Using r2SCAN as implemented in GPAW, we computed the mean nearest-neighbour distance, density and density of states near the Fermi level of 9 crystals that contain silicon. The table below summarizes these values. The mean atomic mass in the table is not a calculated result, but follows directly from the chemical formula.

```
crystal     structure  mean nearest-neighbour distance (Å)  density (g/cm³)  DOS within 0.2 eV of the Fermi level (states/eV per atom)  mean atomic mass (u)
PtSi             Pmmn                               2.4198            12.68                                                      0.124                 111.6
LiCu2Si       Heusler                               2.4788             5.74                                                      0.217                  40.5
NiPtSi2          P4mm                               2.3496             9.81                                                      0.239                  77.5
ZrCoSi2Ge2        R3m                               2.3941             5.96                                                      0.261                  58.6
VW2Si4Ge2        C2/m                               2.5897             9.06                                                      0.300                  75.1
TiPdSiGe       Pmn2_1                               2.5464             6.98                                                      0.305                  63.8
HfTi2VSi4        Pmm2                               2.5625             5.96                                                      0.474                  54.7
TiNiSi2Ge2         C2                               2.5534             5.96                                                      0.515                  51.3
ZrMoSi          P-62m                               2.6408             7.08                                                      1.018                  71.8
```

Crystals with a larger mean nearest-neighbour distance tend to have a higher density of states near the Fermi level as well. The trend does not hold for PtSi and NiPtSi2. Although the mean nearest-neighbour distance of PtSi, 2.4198 Å, is larger than that of NiPtSi2, 2.3496 Å, its density of states near the Fermi level is lower, at 0.124 states/eV per atom against 0.239 states/eV per atom. The same kind of exception also appears for LiCu2Si and ZrCoSi2Ge2, where the larger mean nearest-neighbour distance belongs to LiCu2Si (2.4788 Å against 2.3941 Å) and yet the density of states near the Fermi level of LiCu2Si is lower, at 0.217 states/eV per atom compared with 0.261 states/eV per atom for ZrCoSi2Ge2. The highest density of states near the Fermi level in the table belongs to ZrMoSi (1.018 states/eV per atom), and the lowest belongs to PtSi (0.124 states/eV per atom).